### Calculated density, volume per atom and minimum direct gap of crystals that contain arsenic

The table below lists the density, volume per atom and minimum direct gap of 9 crystals that contain arsenic, calculated with RPBE in VASP 6.6.1.

| crystal | structure | density (g/cm³) | volume per atom (Å³) | minimum direct gap (eV) |
|---|---|---|---|---|
| AlBAs2 | P3m1 | 4.1 | 19.06 | 0.22 |
| AlInAs2 | R3m | 4.5 | 27.14 | 0.32 |
| AlInAsP | P3m1 | 4.0 | 25.49 | 0.62 |
| RuAs2 | Pnnm | 8.0 | 17.46 | 0.77 |
| Al2BAs3 | I-4m2 | 3.9 | 20.62 | 0.84 |
| B2SbAs | R3m | 5.5 | 16.53 | 1.18 |
| Al5InAs6 | P31m | 3.9 | 24.98 | 1.31 |
| Al4As3P | Pmm2 | 3.2 | 23.30 | 1.56 |
| Al3As2P | I-4m2 | 3.1 | 23.07 | 1.94 |

On the whole, the minimum direct gap is smaller where the density is higher, though the tendency is not strict. RuAs2 and AlBAs2 run against this tendency. RuAs2 has the higher density of the two (8.0 g/cm³ against 4.1 g/cm³), yet its minimum direct gap is larger (0.77 eV against 0.22 eV). The comparison of B2SbAs with AlInAsP gives one more exception. B2SbAs has the higher density (5.5 g/cm³, against 4.0 g/cm³ for AlInAsP), while its minimum direct gap of 1.18 eV is nonetheless larger than the 0.62 eV found for AlInAsP. The minimum direct gap ranges from 0.22 eV for AlBAs2 to 1.94 eV for Al3As2P.